This table gives the minimum direct gap, mean nearest-neighbour distance and density of 11 crystals of three elements. The figures were calculated, using optB86b-vdW within VASP 6.6.1. The mean atomic mass is simply read off from the formula of each crystal, not obtained from the calculations.

```json
[
  {"crystal": "Ge2Sb2Te5", "structure": "P-3m1", "minimum direct gap (eV)": 0.281, "mean atomic mass (u)": 114.1, "mean nearest-neighbour distance (Å)": 3.0027, "density (g/cm³)": 6.290},
  {"crystal": "NaMgAs", "structure": "P4/nmm", "minimum direct gap (eV)": 1.067, "mean atomic mass (u)": 40.7, "mean nearest-neighbour distance (Å)": 2.7820, "density (g/cm³)": 2.959},
  {"crystal": "Bi3SbS6", "structure": "R-3m", "minimum direct gap (eV)": 0.433, "mean atomic mass (u)": 94.1, "mean nearest-neighbour distance (Å)": 2.7477, "density (g/cm³)": 6.104},
  {"crystal": "Sr2AuSb", "structure": "Heusler", "minimum direct gap (eV)": 0.742, "mean atomic mass (u)": 123.5, "mean nearest-neighbour distance (Å)": 3.3868, "density (g/cm³)": 6.857},
  {"crystal": "K2SiF6", "structure": "Fm-3m", "minimum direct gap (eV)": 7.630, "mean atomic mass (u)": 24.5, "mean nearest-neighbour distance (Å)": 1.9687, "density (g/cm³)": 2.835},
  {"crystal": "AlB3N4", "structure": "P-6m2", "minimum direct gap (eV)": 2.374, "mean atomic mass (u)": 14.4, "mean nearest-neighbour distance (Å)": 1.5655, "density (g/cm³)": 2.245},
  {"crystal": "La4Te3S3", "structure": "R3m", "minimum direct gap (eV)": 0.981, "mean atomic mass (u)": 103.5, "mean nearest-neighbour distance (Å)": 3.0195, "density (g/cm³)": 5.200},
  {"crystal": "HgGeS", "structure": "P3m1", "minimum direct gap (eV)": 1.448, "mean atomic mass (u)": 101.8, "mean nearest-neighbour distance (Å)": 2.7910, "density (g/cm³)": 6.635},
  {"crystal": "ZnPbSe2", "structure": "P3m1", "minimum direct gap (eV)": 1.320, "mean atomic mass (u)": 107.6, "mean nearest-neighbour distance (Å)": 2.5864, "density (g/cm³)": 6.007},
  {"crystal": "ZrSiO4", "structure": "F-43m", "minimum direct gap (eV)": 4.658, "mean atomic mass (u)": 30.6, "mean nearest-neighbour distance (Å)": 1.6855, "density (g/cm³)": 2.147},
  {"crystal": "ZrHfO4", "structure": "R-3m", "minimum direct gap (eV)": 3.644, "mean atomic mass (u)": 55.6, "mean nearest-neighbour distance (Å)": 2.1880, "density (g/cm³)": 8.499}
]
```

For the minimum direct gap, the extremes are K2SiF6 (7.630 eV) and Ge2Sb2Te5 (0.281 eV), the former being the largest and the latter the smallest. There is a tendency, rather than a strict rule, for a larger minimum direct gap to accompany a smaller mean nearest-neighbour distance. The trend does not hold for Sr2AuSb and Ge2Sb2Te5. Although the minimum direct gap of Sr2AuSb is larger (0.742 eV against 0.281 eV), its mean nearest-neighbour distance of 3.3868 Å is larger than the 3.0027 Å of Ge2Sb2Te5. Compare also K2SiF6 with AlB3N4. Of the two, K2SiF6 has the larger minimum direct gap, 7.630 eV as opposed to 2.374 eV, and yet the larger mean nearest-neighbour distance, 1.9687 Å as opposed to 1.5655 Å. The 3 crystals that contain antimony have a mean minimum direct gap of 0.485 eV, the others a mean of 2.890 eV.